For 19 crystals that contain yttrium, the elastic constant C33, shear modulus and elastic constant C44 were calculated with SevenNet-0, using SevenNet 0.13.0, and are listed below. Unlike the other columns, the mean atomic mass comes directly from the formula.

```
crystal      structure  C33 (GPa)  shear modulus (GPa)  C44 (GPa)  mean atomic mass (u)
YTaSiGeO8        I-4m2      420.1                 68.1      49.72                 41.55
YGa4N5            R-3m      390.8                 72.0      72.98                 43.78
YScAl2In2N6       P3m1      347.6                 68.0      80.04                 41.79
YPt6B2          P6/mmm      291.1                 24.8       5.97                142.33
YFeNiPt3         P-6m2      289.8                 46.1      32.04                131.45
YTlAgAuO4        P-6m2      214.5                 19.5       6.92                 82.77
YAl2InN4         P-42m      206.6                 57.0      66.85                 39.21
YZnGaO4            R3m      201.2                 51.3      61.23                 41.14
YAlN2             P3m1      188.2                 30.7      22.78                 35.98
YInO3              R32      181.6                 55.0      56.11                 50.34
YInCd2O5      P6_3/mmc      160.7                 32.4      28.27                 56.50
YScAl2As4       I4/mmm      158.3                 27.2      12.23                 60.94
LaLuY2O6          P3m1      152.8                 27.3      61.47                 58.77
Y2AlN3          P6_3mc      152.2                 34.7      40.26                 41.14
YPbPS           P4/mmm      148.0                 30.0      16.70                 89.78
Y3AlIn2N6         P3m1      146.3                 35.9      34.80                 50.62
YPtBi         P4_2/mmc      145.0                 21.4      17.76                164.32
LaY4As5           R-3m      105.4                 33.1      43.10                 86.91
LaY               P3m1       34.3                  4.7       4.90                113.91
```

The elastic constant C44 is highest for YScAl2In2N6, at 80.04 GPa, and lowest for LaY, at 4.90 GPa. Crystals with a higher elastic constant C44 tend to have a higher shear modulus. Compared with YFeNiPt3, LaLuY2O6 has a higher elastic constant C44 (61.47 GPa against 32.04 GPa) but a shear modulus that is lower (27.3 GPa against 46.1 GPa). This pair runs against the tendency. The mean elastic constant C44 is 18.59 GPa among the 3 crystals that contain platinum and 41.15 GPa among the others.